Calculated effective electron mass and minimum direct gap of crystals of three elements

The following table contains calculated values of effective electron mass and minimum direct gap for 16 crystals of three elements. The calculations were carried out in Quantum ESPRESSO 7.5 with PBE+D3(BJ). A different method, PBE, had been used to relax the crystal structures before these calculations were made. It should be kept in mind that the mean atomic mass follows from the formula and is not a result of the calculations.

```
crystal   structure  mean atomic mass (u)  electron mass (mₑ)  minimum direct gap (eV)
Zn2TeSe        P3m1                    84                0.08                     0.44
MgZn6O7        Imm2                    38                0.17                     0.91
K5LiSe3       P-62m                    49                0.30                     1.41
MgZnTe2       P-4m2                    86                0.13                     1.47
MgZnSe2        P3m1                    62                0.13                     1.55
AlAgO2         R-3m                    42                0.27                     1.73
SnCO4            Cc                    32                0.60                     1.90
CdAs2O6       P-31m                    40                0.25                     2.22
Al2BN3         Immm                    18                0.73                     3.44
ZnSiN2       Pna2_1                    30                0.32                     3.47
Na3BrCl2      P-6m2                    37                0.39                     3.89
CsSrBr3          P1                    92                0.37                     4.40
NaAlO2         R-3m                    20                0.39                     4.77
CsRbCl2      P4/mmm                    72                0.37                     4.91
Si2CO6           C2                    18                0.53                     6.14
LiAlO2         R-3m                    16                0.51                     6.31
```

As a rule, crystals with a larger minimum direct gap are seen to have a larger effective electron mass as well, although there are exceptions. Not all crystals follow the trend, as CsRbCl2 and SnCO4 show. The minimum direct gap is larger for CsRbCl2 (4.91 eV versus 1.90 eV), but the effective electron mass of CsRbCl2, 0.37 mₑ, is smaller than that of SnCO4, 0.60 mₑ. The smallest effective electron mass in this set, 0.08 mₑ, belongs to Zn2TeSe, and the largest effective electron mass, 0.73 mₑ, belongs to Al2BN3.